Calculations with MACE-MPA-0, performed in MACE 0.3.16, yield the density and mean nearest-neighbour distance of the 15 crystals of space group P3m1 listed below. No calculation enters the mean atomic mass, which is given by the formula of each crystal.

```
crystal	density (g/cm³)	mean nearest-neighbour distance (Å)	mean atomic mass (u)
Si5C	2.5	2.1443	25.4
Sc2Al3BN6	3.3	1.8465	22.1
MnZnS2	3.6	2.3820	46.1
Mg2ZnO3	3.7	1.9915	27.0
AlGaSbP	4.1	2.4812	62.4
Mg2Zn3Cd3O8	5.3	2.0314	44.4
LaY	5.4	3.5972	113.9
Ge2SnC3	5.9	1.8952	50.0
ZrNbC2	6.2	2.1540	52.0
ScZr3GaIn	6.5	2.9076	83.9
ZrVN2	6.7	2.1590	42.5
TaV4CN4	8.0	2.1041	45.3
ZrTaAlC	8.2	2.3928	77.8
ZrHfCrN3	9.4	2.1698	60.6
Al3CuPt4	12.9	2.5478	115.6
```

The mean nearest-neighbour distance ranges from 1.8465 Å for Sc2Al3BN6 to 3.5972 Å for LaY. A higher mean atomic mass goes, as a rule, with a larger mean nearest-neighbour distance.

Of Ge2SnC3 and Si5C, it is Ge2SnC3 that has the higher mean atomic mass (50.0 u, against 25.4 u for Si5C). Its mean nearest-neighbour distance, however, is smaller: 1.8952 Å against 2.1443 Å. A further exception is ZrNbC2, whose mean atomic mass of 52.0 u is higher than the 46.1 u of MnZnS2, while its mean nearest-neighbour distance of 2.1540 Å is smaller than that of MnZnS2 (2.3820 Å). Although the mean atomic mass of LaY (113.9 u) is close to that of Al3CuPt4 (115.6 u), their mean nearest-neighbour distance differs markedly: 3.5972 Å against 2.5478 Å.